**A table of band gap, minimum optical phonon frequency, density and maximum zone-centre phonon frequency without LO shift for crystals that contain zinc**

This table shows the band gap, minimum optical phonon frequency, density and maximum zone-centre phonon frequency without LO shift of 9 crystals that contain zinc. None of the values is measured: all were calculated in the unnamed plane-wave code with PBEsol.

```
crystal       structure  band gap (eV)  min. optical phonon at Γ (cm⁻¹)  density (g/cm³)  max. phonon at Γ, no LO shift (cm⁻¹)
ZnAlGaO4            R3m          1.900                            103.6             5.20                                   731
MgZn2O3          Cmc2_1          1.341                             77.8             4.76                                   586
ZnBeS2              R3m          2.681                            110.0             3.45                                   574
Zn3Sn2As2O2      I4/mmm          0.000                           -143.4             6.87                                   484
ZnSiAs2           I-42d          1.032                             72.2             4.74                                   390
ZnSnSbP      I2_12_12_1          0.000                             55.6             5.30                                   300
ZnAl              Fd-3m          0.000                            102.2             4.83                                   239
ZnIn2Se4            I-4          0.927                             64.8             5.48                                   216
Ta2ZnMo         Heusler          0.000                            118.5            13.49                                   207
```

The density of Ta2ZnMo, 13.49 g/cm³, is the highest in the table, while that of ZnBeS2, 3.45 g/cm³, is the lowest. The band gap and the density tend to move in opposite directions: where the band gap is larger, the density is mostly lower. An exception is ZnIn2Se4. Its band gap (0.927 eV) is larger than that of ZnAl (0.000 eV), while its density (5.48 g/cm³) is higher than that of ZnAl (4.83 g/cm³). In the table of phonon frequencies, a negative value stands for an imaginary frequency. An imaginary frequency means that the structure is not stable in this form.